Volume per atom and density for a set of crystals that contain zinc

The table below lists the volume per atom and density of 10 crystals that contain zinc, which we calculate with PBE+U in Quantum ESPRESSO. Unlike the other values, the mean atomic mass follows from the formula and requires no calculation.

| crystal | structure | mean atomic mass (u) | volume per atom (Å³) | density (g/cm³) |
|---|---|---|---|---|
| Mg3ZnO4 | Pm-3m | 25.29 | 9.771 | 4.297 |
| MgZnO2 | P3m1 | 30.42 | 12.261 | 4.120 |
| ZnBeS2 | P-4m2 | 34.63 | 17.238 | 3.336 |
| ZnO | rock salt | 40.69 | 10.190 | 6.631 |
| ZnO | wurtzite | 40.69 | 12.391 | 5.453 |
| Zn3BeS4 | P-43m | 41.67 | 18.706 | 3.700 |
| MgZnRh4O8 | F-43m | 44.95 | 11.485 | 6.499 |
| ZnS | zinc blende | 48.72 | 20.299 | 3.985 |
| CdZnS2 | R3m | 60.48 | 23.162 | 4.336 |
| ZnCdSeS | Pmm2 | 72.21 | 24.768 | 4.841 |

The volume per atom ranges from 9.771 Å³ for Mg3ZnO4 to 24.768 Å³ for ZnCdSeS. The mean atomic mass and the volume per atom largely go together: a higher mean atomic mass usually comes with a larger volume per atom. The tendency does not hold for MgZnRh4O8 and ZnBeS2. With 44.95 u against 34.63 u, MgZnRh4O8 has the higher mean atomic mass, yet its volume per atom is smaller: 11.485 Å³ against 17.238 Å³. Averaged over the 5 crystals that contain sulfur, the volume per atom is 20.835 Å³, compared with 11.220 Å³ for the rest.